# A table of crystals that contain tin with longitudinal speed of sound and density

The table below has 11 crystals that contain tin in it. The columns are longitudinal speed of sound and density. None of it is measured. It all comes from PBEsol runs in the unnamed plane-wave code.

| crystal | structure | longitudinal speed of sound (km/s) | density (g/cm³) |
|---|---|---|---|
| ZrSn2 | Cmcm | 4.5 | 8.118 |
| InCuSn | half-Heusler | 3.7 | 7.820 |
| SnPb6S7 | R-3m | 3.7 | 7.406 |
| GeSnO4 | P-42_1m | 7.3 | 6.566 |
| Ge2SnN4 | I-42d | 6.2 | 6.131 |
| Ge2SnN4 | Pm | 5.9 | 5.581 |
| Ge5SnN8 | Pm | 6.5 | 5.411 |
| VSnO4 | Pmn2_1 | 4.9 | 5.335 |
| SiGe3Sn2 | Imm2 | 4.6 | 5.172 |
| Si6GeSn | Cm | 6.7 | 3.421 |
| TiSiGeSnO8 | P1 | 3.1 | 2.917 |

Which crystal has the highest longitudinal speed of sound? That's GeSnO4, at 7.3 km/s. The lowest belongs to TiSiGeSnO8, at 3.1 km/s. The longitudinal speed of sound doesn't tell you much about the density here. They aren't related in any clear way. Split the table. The 7 crystals that contain germanium have a mean longitudinal speed of sound of 5.8 km/s. The others have 4.2 km/s.